# Mean nearest-neighbour distance, refractive index and static permittivity across crystals that contain thorium

We look at 10 crystals that contain thorium. Their mean nearest-neighbour distance, refractive index and static permittivity were calculated with PBEsol. The code was VASP.

```
crystal    structure  mean nearest-neighbour distance (Å)  long-wavelength refractive index  static relative permittivity
Th2SeN2       I4/mmm                                 2.53                             3.018                            43
Th2SN2        I4/mmm                                 2.51                             2.929                            85
ThO2        fluorite                                 2.41                             2.209                            20
ThCs2F6        P-62m                                 2.47                             1.601                             9
ThO2          rutile                                 2.31                             2.082                            17
ThZrTiO6          Cm                                 2.00                             2.237                            33
ThGeO4        I4_1/a                                 1.88                             2.113                            20
Th2TeN2       I4/mmm                                 2.57                             3.183                            31
ThHfSi2O8      I-4m2                                 1.74                             1.972                            13
ThSiO4      I4_1/amd                                 1.77                             1.939                            13
```

The largest mean nearest-neighbour distance in the table belongs to Th2TeN2. The smallest belongs to ThHfSi2O8. As a rule, a higher refractive index comes with a larger mean nearest-neighbour distance. The rule is not strict. The tendency does not hold for ThGeO4 and ThCs2F6. The refractive index is 2.113 for ThGeO4 and 1.601 for ThCs2F6. The mean nearest-neighbour distance is 1.88 Å for ThGeO4 and 2.47 Å for ThCs2F6, so smaller for ThGeO4.